## Density, elastic constant C33, volume per atom and formation energy in a set of crystals of three elements

The table gives calculated density, elastic constant C33, volume per atom and formation energy for 14 crystals of three elements. The calculations were done in CP2K at the PBEsol level.

\begin{tabular}{lrrrr}
\hline
crystal & density (g/cm³) & C33 (GPa) & volume per atom (Å³) & formation energy (eV/atom) \\
\hline
ZnSiN2 (P3m1) & 4.79 & 396.86 & 10.522 & -0.62 \\
TaNbRu2 (P4/mmm) & 12.59 & 353.88 & 15.696 & -0.27 \\
AlIn3O6 (R3) & 6.60 & 233.07 & 11.762 & -1.90 \\
TiNbAl2 (P4/mmm) & 4.97 & 193.40 & 16.279 & -0.35 \\
LaNbGe3 (P6\_3/mmc) & 7.16 & 186.73 & 20.861 & -0.61 \\
YGaN2 (P-4m2) & 5.30 & 168.69 & 14.619 & -0.90 \\
AlGaS3 (R-3) & 3.61 & 166.29 & 17.752 & -0.87 \\
ScAlAs2 (P4/mmm) & 4.68 & 165.95 & 19.663 & -0.75 \\
AlInS3 (P6\_3/mmc) & 3.83 & 162.29 & 20.630 & -0.81 \\
Al2BiP (R3m) & 4.64 & 113.76 & 26.280 & -0.11 \\
CaIr2As2 (I4/mmm) & 10.10 & 106.81 & 18.890 & -0.44 \\
Ge2SnPb (P-4m2) & 6.21 & 60.89 & 31.475 & 0.17 \\
CdPbSe2 (P3m1) & 5.87 & 58.25 & 33.800 & -0.41 \\
Pb2SbBr (P3m1) & 6.60 & 32.78 & 38.765 & -0.34 \\
\hline
\end{tabular}

Of all the crystals in the table, ZnSiN2 has the highest elastic constant C33 (396.86 GPa) and Pb2SbBr the lowest (32.78 GPa). When we compare the volume per atom with the elastic constant C33, we see that a larger volume per atom usually comes with a lower elastic constant C33. One case that goes against this is LaNbGe3 compared with CaIr2As2. With a volume per atom of 20.861 Å³ against 18.890 Å³, LaNbGe3 has the larger volume per atom, but its elastic constant C33 of 186.73 GPa is higher than the 106.81 GPa of CaIr2As2. The same thing happens with TiNbAl2 and YGaN2. Even though TiNbAl2 has the larger volume per atom, at 16.279 Å³ versus 14.619 Å³, its elastic constant C33 is higher: 193.40 GPa for TiNbAl2 and 168.69 GPa for YGaN2. We split the table into the 3 crystals that contain lead and the others. The mean elastic constant C33 is 50.64 GPa for the first group and 204.34 GPa for the second.